Calculations with CHGNet 0.3.0 in the chgnet package supply the Debye temperature and elastic constant C33 of 16 crystals of space group P3m1, which the following table sets side by side. The mean atomic mass is simple arithmetic on the formula, not an output of the calculations.

```
crystal    mean atomic mass (u)  elastic Debye temperature (K)  C33 (GPa)
CsYWMoO8                     52                          169.2        9.9
FeCuSO                       42                          139.6       86.4
MgCuO2                       30                          308.1       95.7
Si2Sn                        58                          243.8      108.4
Al2BAs3                      48                          216.3      109.7
Mg5CoO6                      23                          464.5      111.5
Ga2BAs3                      63                          215.1      124.0
MgCdCo4O6                    39                          279.4      126.2
Cd5CoO6                      60                          253.0      127.1
ZnSnN2                       53                          293.6      135.6
MgCd2O3                      50                          218.3      139.6
MgCo2O3                      32                          328.3      150.1
MgZn4CdO6                    41                          340.3      164.6
ZnGeN2                       42                          391.8      218.1
ZnSiN2                       30                          488.2      300.7
ZrHfGeO6                     49                          452.0      302.6
```

Between CsYWMoO8, at 9.9 GPa, and ZrHfGeO6, at 302.6 GPa, lie the elastic constants C33 of all the other crystals. Crystals with a higher elastic constant C33 mostly have a higher Debye temperature as well. With an elastic constant C33 of 139.6 GPa, MgCd2O3 outranks MgCuO2 at 95.7 GPa. Its Debye temperature, however, comes out lower: 218.3 K for MgCd2O3 against 308.1 K for MgCuO2. A further counterexample comes from ZnSnN2 and Mg5CoO6. ZnSnN2 carries the higher elastic constant C33 (135.6 GPa against 111.5 GPa), and still its Debye temperature comes out lower, at 293.6 K compared with 464.5 K for Mg5CoO6. The series ZnSiN2 300.7 GPa, ZnGeN2 218.1 GPa, ZnSnN2 135.6 GPa changes a single element down its group, and the elastic constant C33 decreases throughout.